## Calculated density of states near the Fermi level, work function, maximum atomic spin moment and surface energy of films with (001) faces

Using SIESTA with PBE, we computed the density of states near the Fermi level, work function, maximum atomic spin moment and surface energy for a set of 8 films with (001) faces, listed in the table that follows.

```
crystal	crystal structure	film	DOS within 0.2 eV of the Fermi level (states/eV per atom)	work function (eV)	max. spin moment of an atom (μB)	surface energy (J/m²)
MnNi2Ge2(001)	Cmcm	14.9 Å	0.587	4.6	3.43	0.99
Fe2NiPt3(001)	P2/m	13.2 Å	1.017	4.9	3.18	2.06
Fe(001)	bcc	21.3 Å	1.013	3.4	3.13	2.66
Cr3Te4(001)	C2/m	6.1 Å	0.772	4.7	3.03	0.86
FeB(001)	Cmcm	8.8 Å	0.778	4.8	1.95	3.16
Co4Ir(001)	C2/m	5.4 Å	1.393	4.0	1.84	2.94
Co(001)	fcc	3.5 Å	1.202	4.3	1.79	2.77
Ni(001)	fcc	14.1 Å	1.725	4.7	0.72	2.52
```

In this table, the surface energy and the work function show no clear relation to each other. Fe2NiPt3(001) stands out with the largest work function in the table (4.9 eV), and Fe(001) has the smallest work function (3.4 eV).